Calculated net spin moment per atom and density of states near the Fermi level for crystals of space group C2/m

The table below lists net spin moment per atom and density of states near the Fermi level for 9 crystals of space group C2/m. All values were calculated with optB86b-vdW in VASP 6.6.1. Structures were not relaxed in these runs. They had been relaxed earlier with PBEsol.

| crystal | net moment per atom (μB) | DOS within 0.2 eV of the Fermi level (states/eV per atom) |
|---|---|---|
| Hf3CrN4 | 0.097 | 0.246 |
| Ti3CrN4 | 0.129 | 0.361 |
| Nb3CrN4 | 0.296 | 0.513 |
| ZrVCo4Si4 | 0.044 | 0.588 |
| FePd | 1.582 | 0.670 |
| Mn3Ga2Fe3 | 1.237 | 0.930 |
| FeNi | 1.560 | 0.940 |
| Co4Pd3 | 1.134 | 0.952 |
| Mn2Fe2Co | 1.585 | 1.423 |

The density of states near the Fermi level ranges from 0.246 states/eV per atom for Hf3CrN4 to 1.423 states/eV per atom for Mn2Fe2Co. Crystals with a higher density of states near the Fermi level mostly have a larger net spin moment per atom as well.

Co4Pd3 and FePd go against this. Co4Pd3 has the higher density of states near the Fermi level (0.952 states/eV per atom against 0.670 states/eV per atom), yet its net spin moment per atom is smaller: 1.134 μB against 1.582 μB. The same kind of exception occurs for ZrVCo4Si4 and Ti3CrN4. ZrVCo4Si4 has the higher density of states near the Fermi level, 0.588 states/eV per atom compared with 0.361 states/eV per atom. Its net spin moment per atom, however, is smaller, 0.044 μB compared with 0.129 μB. Grouped by whether they contain chromium: mean density of states near the Fermi level is 0.373 states/eV per atom for the 3 that do and 0.917 states/eV per atom for those that do not.